Calculated with PBE+U in VASP, the maximum atomic spin moment and volume per atom of 13 crystals that contain yttrium are listed here.

| crystal | max. spin moment of an atom (μB) | volume per atom (Å³) |
|---|---|---|
| RbYCrO4 (P4/nmm) | 2.07 | 14.09 |
| CsYV2O7 (Pmc2_1) | 0.00 | 13.94 |
| Ca2YV3O8 (P-1) | 1.86 | 12.90 |
| YFeGeO5 (P1) | 4.17 | 12.88 |
| Y2V3Ag2O10 (I4/mmm) | 1.03 | 12.74 |
| Y2NiO4 (Cmce) | 1.72 | 12.42 |
| NaYCrO4 (Pbcm) | 2.09 | 12.35 |
| YCoTeO6 (P-31c) | 0.00 | 12.15 |
| GdYCo4B4 (P4/mmm) | 6.91 | 12.02 |
| NaYCo6O8 (R-3) | 2.62 | 11.39 |
| YV4Ag3O12 (C2/m) | 1.01 | 11.07 |
| YV3B4O12 (R32) | 1.90 | 10.39 |
| Li3YV4O12 (P1) | 0.99 | 10.04 |

Knowing the maximum atomic spin moment of a crystal here says little about its volume per atom.